Calculated Poisson's ratio, longitudinal speed of sound, formation energy and Debye temperature of crystals of space group Pm

Below are the Poisson's ratio, longitudinal speed of sound, formation energy and Debye temperature of 9 crystals of space group Pm. All values were calculated with SevenNet-l3i5+D3(BJ), using SevenNet.

| crystal | Poisson's ratio | longitudinal speed of sound (km/s) | formation energy (eV/atom) | elastic Debye temperature (K) |
|---|---|---|---|---|
| Lu3YO6 | 0.3591 | 4.81 | -3.6814 | 323.5 |
| Si4GeSnN8 | 0.3050 | 7.99 | -0.7629 | 620.3 |
| Si2GeSnO8 | 0.2570 | 8.82 | -2.1359 | 792.3 |
| HfSi4GeN8 | 0.3764 | 7.22 | -1.0387 | 474.7 |
| GdY3Sc4O12 | 0.3002 | 7.06 | -3.6275 | 542.4 |
| La3YO6 | 0.3941 | 4.85 | -3.5250 | 273.2 |
| Mg4ZnCdO6 | 0.2796 | 7.25 | -2.2596 | 614.9 |
| LaLu2YO6 | 0.3474 | 4.96 | -3.6070 | 334.9 |
| ZrHfSiGeO8 | 0.2949 | 7.59 | -2.7363 | 617.2 |

Highest value of formation energy: Si4GeSnN8, -0.7629 eV/atom. Lowest value: Lu3YO6, -3.6814 eV/atom. A higher longitudinal speed of sound generally goes with a higher formation energy. GdY3Sc4O12 and La3YO6 run against this tendency. GdY3Sc4O12 has the higher longitudinal speed of sound, 7.06 km/s against 4.85 km/s, but its formation energy, -3.6275 eV/atom, is lower than the -3.5250 eV/atom of La3YO6.